Calculations with RPBE in GPAW 26.7.0 provided the minimum direct gaps of 16 crystals that contain germanium, which are listed in the table below. The mean atomic mass in the table is not a calculated result but follows directly from the chemical formula.

```
crystal           structure  mean atomic mass (u)  minimum direct gap (eV)
TiGe            zinc blende                 60.25                      0.3
SiGe                  P-6m2                 50.36                      0.4
SiGe               wurtzite                 50.36                      0.4
SiGe                   R-3m                 50.36                      0.4
Si3Ge                  P3m1                 39.22                      0.5
Si3Ge                  Fmm2                 39.22                      0.5
Si3Ge5                P-43m                 55.93                      0.6
Si7Ge                  Amm2                 33.65                      0.8
SiGe            zinc blende                 50.36                      1.2
Si2GeSnO8              Cmm2                 31.29                      2.0
TiGeO3     cubic perovskite                 33.70                      2.2
ZrSi2GeO8              Cmm2                 29.00                      2.3
HfSi2GeO8              Cmm2                 36.27                      2.3
SiGeO4                 Cmmm                 27.45                      2.4
Si5GeC6                P31m                 23.76                      2.5
SiGeO4                F-43m                 27.45                      3.7
```

Of all entries, SiGeO4 (F-43m) shows the largest minimum direct gap and TiGe the smallest, with values of 3.7 eV and 0.3 eV. In general, a higher mean atomic mass goes with a smaller minimum direct gap, although the trend is not strict.

SiGe (zinc blende) and Si3Ge (P3m1) run against this tendency. SiGe (zinc blende) has the higher mean atomic mass of the two (50.36 u and 39.22 u), while its minimum direct gap is larger (1.2 eV and 0.5 eV). Likewise, Si3Ge5 has a higher mean atomic mass than SiGe (P-6m2) (55.93 u versus 50.36 u), while its minimum direct gap is larger, at 0.6 eV against 0.4 eV.